Maximum gap near the Fermi level and maximum atomic spin moment of point defects in crystals that contain oxygen

In the table, 11 point defects in crystals that contain oxygen are given with their maximum gap near the Fermi level and maximum atomic spin moment, which were obtained from B3LYP calculations in VASP. The calculations were done on structures that had previously been relaxed with r2SCAN.

```
crystal    crystal structure                                      defect  max. gap near the Fermi level (eV)  max. spin moment of an atom (μB)
NbInO4                  P2/c                  Sn-doped, cell of 24 atoms                                 4.1                             0.295
Y2Zr2O7                Fd-3m                 Y vacancy, cell of 43 atoms                                 3.8                             0.224
YTaO4                  I-4m2  O vacancy (next to 2 Ta), cell of 29 atoms                                 3.5                             0.001
YVO4                  I4_1/a                   W-doped, cell of 24 atoms                                 3.1                             0.492
Nb4Ag2O11                R3c                  Cl-doped, cell of 34 atoms                                 3.0                             0.206
TaVO5                 P4/nmm                  Sn-doped, cell of 28 atoms                                 3.0                             0.082
HfTiO4                 I-4m2                Hf vacancy, cell of 29 atoms                                 2.7                             1.234
AlFeBi2O6                 R3                  Pb-doped, cell of 40 atoms                                 2.6                             4.130
NaO                    P-62m                   F-doped, cell of 36 atoms                                 2.2                             0.732
HfVO4                 Pmn2_1                  Bi-doped, cell of 24 atoms                                 2.2                             1.009
TiVO3                    R3c                  Mg-doped, cell of 40 atoms                                 1.3                             2.272
```

When the crystals are compared by maximum atomic spin moment, those with the larger values are mostly found to have a smaller maximum gap near the Fermi level. This does not hold for every pair. Sn-doped NbInO4 has a larger maximum atomic spin moment than Sn-doped TaVO5 (0.295 μB against 0.082 μB), but a larger maximum gap near the Fermi level (4.1 eV against 3.0 eV).